# The density and mean nearest-neighbour distance of crystals of two elements

Using the unnamed code at the HISS level, we have calculated the density and mean nearest-neighbour distance of 13 crystals of two elements, and the table below sets them side by side. We should add that the mean atomic mass does not come from the calculations, since it is fixed by the chemical formula alone.

```
crystal	structure	mean atomic mass (u)	density (g/cm³)	mean nearest-neighbour distance (Å)
CoN	zinc blende	36.5	6.6	1.809
Ga2O3	C2/m	37.5	6.0	1.850
WO2	rutile	71.9	11.1	1.952
Nb3B2	P4/mbm	60.1	8.0	2.218
WP2	Cmc2_1	81.9	9.4	2.245
SiGe	zinc blende	50.4	4.0	2.391
Lu2C	R-3m	120.7	9.6	2.416
NiSe	rock salt	68.8	7.7	2.457
TiSe2	P4_2/mnm	68.6	5.1	2.469
Ir3Ge	I4/mcm	162.3	19.4	2.495
Cu3Ag	I4/mmm	74.6	9.2	2.669
TaPd	P4/nmm	143.7	14.7	2.679
In2Pd	antifluorite	112.0	8.6	2.762
```

We can see a general tendency here: where the mean atomic mass is higher, the mean nearest-neighbour distance is mostly larger as well. Looking closely, WP2 and TiSe2 do not fit the pattern. The mean atomic mass is 81.9 u for WP2 and 68.6 u for TiSe2, while the mean nearest-neighbour distance is 2.245 Å for WP2 and 2.469 Å for TiSe2, so the mean nearest-neighbour distance of WP2 is smaller. The crystals WO2 and SiGe also go against the tendency. With 71.9 u against 50.4 u, WO2 has the higher mean atomic mass of the two, but its mean nearest-neighbour distance (1.952 Å) is smaller than the 2.391 Å of SiGe. The mean nearest-neighbour distance is largest for In2Pd, where it reaches 2.762 Å, and smallest for CoN, where it comes to 1.809 Å.